# Tellurium-doped crystals with their calculated distance to the site's neighbours and change in volume per atom

Below are 8 tellurium-doped crystals with their distance to the site's neighbours and change in volume per atom. The values come from r2SCAN+rVV10 calculations run in the unnamed code.

| crystal | crystal structure | defect | mean distance to neighbours (Å) | change in volume (%) |
|---|---|---|---|---|
| PbSe | rock salt | Te-doped, cell of 32 atoms | 3.072 | -0.6 |
| RbSn2AsBr2 | P-6m2 | Te-doped, cell of 24 atoms | 3.346 | 0.0 |
| CdSe | rock salt | Te-doped, cell of 54 atoms | 2.930 | 0.8 |
| Si | diamond | Te-doped, cell of 54 atoms | 2.637 | 0.9 |
| SnO | P4/nmm | Te-doped, cell of 32 atoms | 2.176 | 2.7 |
| GaN | zinc blende | Te-doped, cell of 32 atoms | 2.244 | 3.8 |
| CaF2 | fluorite | Te-doped, cell of 24 atoms | 2.528 | 4.9 |
| B | R-3m | Te-doped, cell of 48 atoms | 2.214 | 5.9 |

As a rule here, the change in volume per atom is smaller in crystals whose distance to the site's neighbours is larger. Te-doped CaF2 and Te-doped SnO go against this. Although Te-doped CaF2 has the larger distance to the site's neighbours of the two (2.528 Å and 2.176 Å), its change in volume per atom of 4.9 % is larger than the 2.7 % of Te-doped SnO. Te-doped RbSn2AsBr2 has the largest distance to the site's neighbours in the table, 3.346 Å. The smallest distance to the site's neighbours belongs to Te-doped SnO, at 2.176 Å. Compare Te-doped SnO and Te-doped B. Their distances to the site's neighbours nearly match at 2.176 Å and 2.214 Å, while their changes in volume per atom are 2.7 % and 5.9 %.